Calculated distance to the site's neighbours and density of states near the Fermi level of point defects in crystals that contain silicon

For 12 point defects in crystals that contain silicon, distance to the site's neighbours and density of states near the Fermi level were calculated with r2SCAN, using VASP 6.6.1.

| crystal | crystal structure | defect | mean distance to neighbours (Å) | DOS within 0.4 eV of the Fermi level (states/eV per atom) |
|---|---|---|---|---|
| NbSiC2 | P6_3mc | Ta-doped, cell of 32 atoms | 2.0747 | 0.380 |
| TiNiSi4 | P4/mmm | Co-doped, cell of 24 atoms | 2.3128 | 0.321 |
| Co2NiSi6 | P-3m1 | 4.17% As | 2.3278 | 0.219 |
| CoNiSi4 | P4/mmm | 25% As, −1% biaxial strain in the (001) plane | 2.3728 | 0.275 |
| Si5Sn3 | P3m1 | 16.7% Al | 2.5040 | 0.162 |
| SiGe2Sn | P3m1 | 25% As, +2% biaxial strain in the (0001) plane | 2.6251 | 0.349 |
| CoPtSi2 | Pmc2_1 | 25% Au | 2.6677 | 0.240 |
| TiNbSi4 | C2/m | 16.7% W | 2.6757 | 0.392 |
| Ti4Si7Ge | C2 | 25% Hf | 2.7377 | 0.330 |
| PtSi | Pnma | 6.25% Zr | 2.7670 | 0.282 |
| Zr3Ti2Si3 | P6_3/mcm | Ag-doped, cell of 32 atoms | 2.7917 | 0.564 |
| Ti2Si3Ge | P2/c | 25% Nb | 2.8688 | 0.274 |

Sorting by the distance to the site's neighbours leaves the density of states near the Fermi level without a clear pattern. The 5 crystals that contain titanium have a mean density of states near the Fermi level of 0.376 states/eV per atom, the others one of 0.272 states/eV per atom.